Below you'll find the density of states near the Fermi level and Fermi velocity of 7 crystals of the CsCl type. Everything was calculated in VASP 6.6.1 at the rSCAN level. For the structures, we started from ones relaxed with PBE. The mean atomic mass follows directly from the chemical formula, so no calculation was needed for it.

```
crystal	DOS within 0.2 eV of the Fermi level (states/eV per atom)	mean atomic mass (u)	mean Fermi velocity (×10⁵ m/s)
TaRu	1.510	141	3.40
TaNb	1.432	137	5.48
NbAg	0.725	100	3.57
TiRu	0.229	74	7.33
NbRu	1.574	97	3.40
NbW	0.597	138	8.03
FeNi	1.302	57	2.92
```

The range of density of states near the Fermi level runs from 0.229 states/eV per atom for TiRu up to 1.574 states/eV per atom for NbRu. Crystals with a higher density of states near the Fermi level mostly have a lower Fermi velocity. It doesn't hold for TaRu compared with FeNi. Its density of states near the Fermi level is higher (1.510 states/eV per atom against 1.302 states/eV per atom), yet its Fermi velocity, at 3.40 ×10⁵ m/s, is higher than that of FeNi, at 2.92 ×10⁵ m/s.